Table of calculated densities for crystals that contain mercury

For 13 crystals that contain mercury, the densities given in the table were obtained from PBE calculations performed with CP2K. The mean atomic mass is not a calculated result but follows directly from the chemical formula.

| crystal | structure | mean atomic mass (u) | density (g/cm³) |
|---|---|---|---|
| HgAl2Se4 | I-4 | 81.5 | 5.02 |
| CdHgSeS | Pmm2 | 106.0 | 6.16 |
| Zn3HgTe4 | P3m1 | 113.4 | 5.95 |
| Cd2Hg2TeSe2S | Cmm2 | 118.0 | 6.31 |
| ZnHgTeSe | R3m | 118.1 | 6.46 |
| Hg5Se2S3 | R3m | 125.7 | 7.27 |
| Cd5Hg2Te6Se | Imm2 | 129.1 | 5.96 |
| CdHg4Se5 | I-4m2 | 131.0 | 7.05 |
| ZnHg2Te3 | C2 | 141.6 | 7.33 |
| HgCdTe2 | Pmn2_1 | 142.1 | 6.35 |
| SrHg | CsCl type | 144.1 | 7.28 |
| CdHg2 | P6/mmm | 171.2 | 10.76 |
| AuHgPb8 | C222 | 205.5 | 10.83 |

- Among the crystals in the table, AuHgPb8 has the highest density (10.83 g/cm³), whereas HgAl2Se4 has the lowest (5.02 g/cm³).
- In general, a higher density goes along with a higher mean atomic mass in this set.
- Not all pairs follow the trend. For Hg5Se2S3, the density is higher than for HgCdTe2 (7.27 g/cm³ against 6.35 g/cm³), while the mean atomic mass of Hg5Se2S3 (125.7 u) is lower than that of HgCdTe2 (142.1 u).
- The lower density of HgCdTe2 compared with Hg5Se2S3, despite its heavier atoms, follows from its larger volume per atom, which is 37.2 Å³ for HgCdTe2 and 28.7 Å³ for Hg5Se2S3.
- A mean density of 6.32 g/cm³ is found for the 7 crystals that contain selenium, against 8.08 g/cm³ for the remaining crystals.